Density, formation energy and lattice parameter a of crystals of space group Pmn2_1 that contain carbon

The values in this table are density, formation energy and lattice parameter a for 10 crystals of space group Pmn2_1 that contain carbon, calculated in GPAW at the PBEsol level. The mean atomic mass column comes from the chemical formula alone, not from the calculations.

| crystal | density (g/cm³) | mean atomic mass (u) | formation energy (eV/atom) | a (Å) |
|---|---|---|---|---|
| Sn3C | 6.419 | 92.0 | 0.58 | 3.595 |
| ZnGeB2C | 4.601 | 34.3 | 0.47 | 2.802 |
| Ge3C | 5.639 | 57.5 | 0.42 | 3.563 |
| MgGeB2C | 3.468 | 26.1 | 0.35 | 2.807 |
| TaSiSnC | 9.179 | 84.9 | 0.25 | 3.110 |
| SiSnPbC | 7.634 | 91.5 | 0.25 | 3.179 |
| SiGe2C | 5.125 | 46.3 | 0.22 | 3.093 |
| ZrSiSnC | 6.227 | 62.5 | 0.04 | 3.218 |
| Sr2Li2TeC | 4.183 | 54.8 | -0.30 | 4.110 |
| TaVCN | 10.767 | 64.5 | -0.75 | 2.893 |

The highest density in the table belongs to TaVCN (10.767 g/cm³), and the lowest to MgGeB2C (3.468 g/cm³). In most cases, a crystal whose density is higher also has a mean atomic mass that is higher. TaVCN and Sn3C are a case where the trend breaks. Although TaVCN has the higher density, at 10.767 g/cm³ versus 6.419 g/cm³, its mean atomic mass is lower, at 64.5 u versus 92.0 u. Although Sn3C has the heavier atoms, it is less dense than TaVCN. This comes down to volume. Each atom in Sn3C occupies 23.808 Å³, compared with 9.944 Å³ in TaVCN, and the larger volume more than offsets the higher mass. Averaged over the 4 entries that contain germanium, the density is 4.708 g/cm³, compared with 7.402 g/cm³ for the remaining ones.